Calculated densities for crystals that contain boron

Using VASP and PBE, the densities were calculated for 18 crystals that contain boron. The results are tabulated below. The mean atomic mass is not a calculated result but follows directly from the chemical formula.

```
crystal,structure,density (g/cm³),mean atomic mass (u)
HfB2,fluorite,8.3,66.7
CaB6,P6/mmm,1.6,15.0
B4Sb3As,Pmm2,5.8,60.4
RhBSe3,cubic perovskite,7.0,70.1
AlB2P3,P6/mmm,3.2,23.6
Sr3BBi,Pm-3m,4.8,96.5
Na3B,P6/mmm,1.2,19.9
BN,Pm-3n,2.8,12.4
ScBSb3,P6/mmm,4.7,84.2
Zr2B,P4_2/mmc,4.7,64.4
PbB4,P1,5.3,50.1
B2SbP3,P-3m1,4.5,39.4
CaB,R-3m,1.9,25.4
Ga3BO3,Pm-3m,5.8,38.3
GaB3As4,P-43m,5.1,50.2
Al3BP4,Amm2,2.4,27.0
Al2BC3,P4/mmm,2.3,16.8
B3C2,P6_3/m,2.7,11.3
```

Of all entries, HfB2 shows the highest density (8.3 g/cm³). At the other end stands Na3B, with 1.2 g/cm³. In general, the mean atomic mass rises with the density, though not in every case. Ga3BO3 and ScBSb3 run counter to this tendency. Ga3BO3 has the higher density of the two, 5.8 g/cm³ against 4.7 g/cm³, but a lower mean atomic mass, 38.3 u against 84.2 u. In ScBSb3, the atoms are heavier than in Ga3BO3, yet ScBSb3 is the less dense crystal. The reason is the volume per atom, 30.01 Å³ compared with 11.01 Å³, because density is obtained by dividing the mean atomic mass by the volume per atom. Splitting the table by whether the crystals contain aluminium gives mean densities of 2.6 g/cm³ for those 3 and 4.4 g/cm³ for the rest.